Calculated band gaps of crystals of two elements

Ran 10 crystals of two elements in VASP with DD-PBE0. The table lists the resulting band gaps. Before these runs, all structures were relaxed with r2SCAN. Not computed: mean atomic mass. It is fixed by the formula.

| crystal | mean atomic mass (u) | band gap (eV) |
|---|---|---|
| BeO (P4_2/mnm) | 12.5 | 10.67 |
| LiN3 (C2/m) | 12.2 | 6.45 |
| BP (wurtzite) | 20.9 | 1.65 |
| CdS (zinc blende) | 72.2 | 2.10 |
| NaN3 (C2/m) | 16.3 | 7.41 |
| ZnS (zinc blende) | 48.7 | 3.39 |
| BP (zinc blende) | 20.9 | 1.86 |
| KN3 (R-3m) | 20.3 | 7.79 |
| MgO (P4_2/mnm) | 20.2 | 6.70 |
| SeO2 (P2_12_12_1) | 37.0 | 5.61 |

Band gap and mean atomic mass tend to move in opposite directions here. There are exceptions. KN3 and LiN3 go against this. Band gap: 7.79 eV for KN3, 6.45 eV for LiN3. Mean atomic mass: 20.3 u for KN3, 12.2 u for LiN3. So KN3 has the larger band gap but the higher mean atomic mass.

Average band gap: 7.66 eV over the 3 crystals that contain oxygen, 4.38 eV over all others. For band gap, BeO is at the top with 10.67 eV and BP (wurtzite) at the bottom with 1.65 eV.